Calculated distance to the site's neighbours, maximum gap near the Fermi level and change in volume per atom of hafnium-doped crystals

We ran PBE calculations in the unnamed plane-wave code on 16 hafnium-doped crystals and collected their distance to the site's neighbours, maximum gap near the Fermi level and change in volume per atom in the table below.

```
crystal      crystal structure                      defect  mean distance to neighbours (Å)  max. gap near the Fermi level (eV)  change in volume (%)
ScAuSn            half-Heusler  Hf-doped, cell of 24 atoms                           2.7966                                0.20                 -0.08
LuYSe2F2                  R-3m  Hf-doped, cell of 24 atoms                           2.7196                                1.39                 -1.90
Cs3La3Si2I4                 Cc  Hf-doped, cell of 24 atoms                           2.5985                                0.30                 -3.51
YScInN3                   P3m1  Hf-doped, cell of 24 atoms                           2.2757                                1.06                 -1.83
LuYAl2O6                  Imm2  Hf-doped, cell of 40 atoms                           2.1945                                4.36                 -0.23
ZrO2                    P2_1/c  Hf-doped, cell of 24 atoms                           2.1646                                3.67                 -0.20
La4Ti3O12                  R-3  Hf-doped, cell of 38 atoms                           2.1383                                2.66                 -1.39
TaNbAl2O8                 Pnc2  Hf-doped, cell of 48 atoms                           2.0990                                3.01                  1.02
ZrTiPb2O6                 Pmm2  Hf-doped, cell of 40 atoms                           2.0576                                2.40                 -0.68
TaNbO5                    Immm  Hf-doped, cell of 28 atoms                           2.0538                                2.00                  1.57
Zr3TiO8                  I-42m  Hf-doped, cell of 48 atoms                           2.0537                                3.40                 -0.09
V3Bi3N8                     Pm  Hf-doped, cell of 28 atoms                           2.0470                                0.70                  1.12
ZnSnF6                      Pm  Hf-doped, cell of 32 atoms                           2.0337                                2.09                  0.36
Si3Ge2SnN8                  Pm  Hf-doped, cell of 28 atoms                           2.0219                                2.06                  5.17
TaNb2BiO10                Amm2  Hf-doped, cell of 28 atoms                           2.0118                                1.13                  4.00
ZrCdSeC                   P3m1  Hf-doped, cell of 36 atoms                           1.9787                                0.92                  0.03
```

Where the change in volume per atom is larger, the distance to the site's neighbours is usually smaller. Take Hf-doped ScAuSn (change in volume per atom -0.08 %, distance to the site's neighbours 2.7966 Å) and Hf-doped La4Ti3O12 (change in volume per atom -1.39 %, distance to the site's neighbours 2.1383 Å). The first has the larger change in volume per atom, but its distance to the site's neighbours is larger, which goes against the trend. Hf-doped TaNbO5 and Hf-doped ZrCdSeC are another exception: Hf-doped TaNbO5 has the larger change in volume per atom (1.57 % against 0.03 %), yet its distance to the site's neighbours is larger (2.0538 Å against 1.9787 Å). The mean change in volume per atom is 2.20 % among the 3 crystals that contain niobium and -0.25 % among the rest. No crystal in the table has a change in volume per atom above that of Hf-doped Si3Ge2SnN8 (5.17 %) or below that of Hf-doped Cs3La3Si2I4 (-3.51 %).